Calculated defect formation energy and density of states near the Fermi level for a set of tellurium vacancies

For each of 9 tellurium vacancies, we calculated the defect formation energy and density of states near the Fermi level with PBE, using VASP.

```
crystal	crystal structure	defect	defect formation energy (eV)	DOS within 0.4 eV of the Fermi level (states/eV per atom)
FeTe	NiAs type	Te vacancy, cell of 31 atoms	2.08	1.1
Cr2TeSe	P-3m1	Te vacancy, cell of 31 atoms	2.66	0.6
PtTe2	CdI2 type	Te vacancy, cell of 26 atoms	0.82	0.4
AgInTe2	R3m	Te vacancy (next to 3 Ag and 1 In), cell of 27 atoms	0.86	0.1
PtTe	R-3m	Te vacancy, cell of 27 atoms	2.03	0.5
MnTe	NiAs type	Te vacancy, cell of 35 atoms	1.98	0.4
Ti5Te4	I4/m	Te vacancy, cell of 26 atoms	3.54	1.0
PtTeSe	–	Te vacancy (site 1 of 3), sheet, cell of 35 atoms	1.87	0.3
ZrSnTe4	–	Te vacancy (next to 2 Sn and 1 Zr), sheet, cell of 35 atoms	0.31	0.4
```

In this set, a higher density of states near the Fermi level generally comes with a higher defect formation energy, although the relation is not strict. The Te vacancy in PtTe2 goes against the trend when set beside the Te vacancy in PtTeSe. Its density of states near the Fermi level is higher, 0.4 states/eV per atom against 0.3 states/eV per atom, while its defect formation energy is lower, 0.82 eV against 1.87 eV. Likewise, the Te vacancy in ZrSnTe4 has a higher density of states near the Fermi level than the Te vacancy in AgInTe2 (0.4 states/eV per atom and 0.1 states/eV per atom), and yet the defect formation energy is lower for the Te vacancy in ZrSnTe4, with 0.31 eV as opposed to 0.86 eV for the Te vacancy in AgInTe2. The highest defect formation energy in the table, 3.54 eV, is found for the Te vacancy in Ti5Te4. At the other end, the Te vacancy in ZrSnTe4 has the lowest defect formation energy, 0.31 eV. We treat the defects as neutral, with energies for atoms exchanged with the pure elements.